## Calculated volume per atom and formation energy for crystals of space group R-3m that contain nitrogen

I ran PBE calculations in VASP on 12 crystals of space group R-3m that contain nitrogen to get their volume per atom and formation energy. The table gives the results.

| crystal | volume per atom (Å³) | formation energy (eV/atom) |
|---|---|---|
| Zr2Ta3N5 | 11.3 | -1.22 |
| Ti7CN6 | 9.7 | -1.63 |
| ScAlN2 | 10.0 | -1.49 |
| ScBN2 | 8.5 | -0.21 |
| TiGeN2 | 11.1 | -0.47 |
| Ru2N | 11.2 | 0.54 |
| ScGaN2 | 10.7 | -0.92 |
| Ti5SnN8 | 11.5 | -1.00 |
| Ta3CrN4 | 10.3 | -0.74 |
| Sc5In2N7 | 12.0 | -1.27 |
| Li4IN | 15.8 | -0.67 |
| Lu3Sc2N5 | 12.7 | -1.88 |

I see no clear relation between the volume per atom and the formation energy in this table. The volume per atom ranges from 8.5 Å³ for ScBN2 to 15.8 Å³ for Li4IN. A similar volume per atom does not mean a similar formation energy here: TiGeN2 has 11.1 Å³ and -0.47 eV/atom, Ru2N has 11.2 Å³ and 0.54 eV/atom.